For each of 10 films with (010) faces, the electron affinity and minimum direct gap were calculated with PBEsol using GPAW and are given in the table below. Structural relaxation was done separately, with r2SCAN, prior to these calculations.

| crystal | crystal structure | film | electron affinity (eV) | minimum direct gap (eV) |
|---|---|---|---|---|
| SiGeO4(010) | Pc | 14.2 Å | 4.443 | 3.3 |
| HgP4(010) | P2_1/c | 15.6 Å | 4.404 | 0.5 |
| Si2GeN4(010) | P2_1/m | 5.9 Å | 4.382 | 1.6 |
| Al2GaAsP2(010) | Imm2 | 7.8 Å | 4.186 | 1.7 |
| MgCdHgTe3(010) | Imm2 | 6.9 Å | 3.881 | 1.4 |
| Si3Sn(010) | Fmm2 | 9.6 Å, H-capped | 3.809 | 0.9 |
| SiGe(010) | Ama2 | 11.1 Å, H-capped | 3.721 | 1.0 |
| BiSeI(010) | Pnma | 4.2 Å | 3.705 | 2.1 |
| BeCd4Te3Se2(010) | Cm | 4.3 Å | 3.300 | 2.3 |
| CaH2(010) | Pnma | 7.1 Å | 1.509 | 3.2 |

The electron affinity does not follow the minimum direct gap in any clear way here. SiGeO4(010) has the largest electron affinity in the table, 4.443 eV, and CaH2(010) the smallest, 1.509 eV.